Calculated energy above the bulk and layer spacing of sheets that contain sulfur

For 16 sheets that contain sulfur, energy above the bulk and layer spacing were computed at the PET-MAD-S 1.6+D3(BJ) level using UPET and are summarized in the table.

```
crystal           form  energy above the bulk (J/m²)  layer spacing (Å)
Bi2S2O        2 layers                           0.6              13.89
Sb4Te3Se2S    3 layers                           0.3               9.98
Sb2Te2S       2 layers                           0.4               9.95
Bi3SbTeSe3S2  2 layers                           0.4               9.63
Hf2Se3S3      2 layers                           0.3               9.10
In3Se2S       2 layers                           0.3               8.34
Re3S4Cl       2 layers                           0.3               7.90
NbS2Cl2       2 layers                           0.3               6.21
Sn3Se5S       2 layers                           0.3               6.15
Ta2NiS5       2 layers                           0.4               6.09
Ge2SnSe3S3    2 layers                           0.3               6.02
HfSeS         5 layers                           0.4               6.00
SiSeS         3 layers                           0.4               5.93
ZrSnS4        4 layers                           0.3               5.89
ZrS2          3 layers                           0.4               5.78
GeS2          4 layers                           0.3               5.54
```

Among the listed crystals, layer spacing is largest for Bi2S2O (13.89 Å) and smallest for GeS2 (5.54 Å). No correlation between layer spacing and energy above the bulk can be identified from these values.